**Table of minimum direct gap and effective hole mass for crystals of four elements**

This table holds calculated minimum direct gap and effective hole mass for 17 crystals of four elements. The calculations used PBEsol and were run in FLEUR MaX-R8.1. For the structures, I used the result of a relaxation with PBE done before these runs. I did not calculate the mean atomic mass. It comes directly from the chemical formula.

```
crystal     structure  minimum direct gap (eV)  mean atomic mass (u)  hole mass (mₑ)
RbGeIBr2       P4/mmm                    0.386                  89.0            0.06
MgPb2Se2S       P-3m1                    0.554                 104.8            0.18
SrMgZnN2         P2/c                    1.003                  41.1            0.35
YSc2InN4         P2/m                    0.741                  43.7            0.39
Ti2SnPbO6      P4/mmm                    1.289                  51.8            0.40
YAlGaN3          Imm2                    1.324                  37.9            0.40
ScAlGaN3         Imm2                    1.986                  30.6            0.48
NaLiSiH6        F-43m                    1.692                   7.1            0.65
Sc2Ga2InN5       R-3m                    1.371                  41.4            0.69
LaLuAl2O6         R32                    4.880                  46.4            0.90
Cs2LiLaI6       Fm-3m                    2.955                 117.3            1.05
LuScAl2O6       P-3m1                    3.992                  37.0            1.19
CsLi6BiO6        R-3m                    1.438                  34.3            1.66
Li6AgBiO6        R-3m                    0.558                  32.5            1.67
Y2GaInN4        P-42m                    0.381                  52.3            1.68
Zn2GeSnO6          R3                    1.116                  41.8            2.37
ScInCu2O4       P-3m1                    0.879                  43.9            2.87
```

In this set, ScInCu2O4 has the largest effective hole mass and RbGeIBr2 the smallest effective hole mass, with values of 2.87 mₑ and 0.06 mₑ. In this table, the mean atomic mass and the effective hole mass show no clear relation. For the crystals that contain oxygen, 7 in all, the mean effective hole mass comes to 1.58 mₑ, against 0.59 mₑ for the remaining ones. The mean atomic mass hardly differs between SrMgZnN2 (41.1 u) and Zn2GeSnO6 (41.8 u), while the effective hole mass does: 0.35 mₑ against 2.37 mₑ.